# Crystals that contain magnesium: minimum direct gaps

Calculations with PBE in ABINIT gave the minimum direct gaps shown here. The set covers 14 crystals that contain magnesium. The crystal structures were relaxed beforehand with PBEsol. The mean atomic mass is not a calculated result. It follows from the formula.

| crystal | minimum direct gap (eV) | mean atomic mass (u) |
|---|---|---|
| MgZnO2 (R3m) | 1.761 | 30.42 |
| MgGaInO4 (R3m) | 2.285 | 38.98 |
| MgO (rock salt) | 4.737 | 20.15 |
| MgCdSeS (R3m) | 1.189 | 61.94 |
| Mg2Zn3O5 (Imm2) | 1.631 | 32.47 |
| Mg5SeS4 (I-4m2) | 3.077 | 32.87 |
| MgCdTe2 (R3m) | 1.385 | 97.98 |
| Mg2Cd2TeSe3 (P3m1) | 1.008 | 79.74 |
| MgZnO2 (Cm) | 1.978 | 30.42 |
| LiMgAs (Pnma) | 1.358 | 35.39 |
| MgZnCd2S4 (P3m1) | 1.645 | 55.34 |
| MgAl2O4 (spinel) | 5.380 | 20.32 |
| MgZn2In2O6 (R3m) | 0.994 | 43.70 |
| MgSe (rock salt) | 2.609 | 51.64 |

The minimum direct gap is largest for MgAl2O4 and smallest for MgZn2In2O6. The two values are 5.380 eV and 0.994 eV. A higher mean atomic mass usually goes with a smaller minimum direct gap in this table. Not all pairs follow the trend. MgSe has a higher mean atomic mass than Mg2Zn3O5 (51.64 u vs. 32.47 u). Its minimum direct gap is larger, though: 2.609 eV vs. 1.631 eV. One more exception concerns MgCdTe2 and MgZn2In2O6. The mean atomic mass is 97.98 u for MgCdTe2 and 43.70 u for MgZn2In2O6, so it is higher for MgCdTe2. The minimum direct gap is 1.385 eV for MgCdTe2 and 0.994 eV for MgZn2In2O6. So MgCdTe2 has the larger minimum direct gap here as well. Mean minimum direct gap: 1.307 eV for the 4 crystals that contain cadmium, 2.581 eV for the others.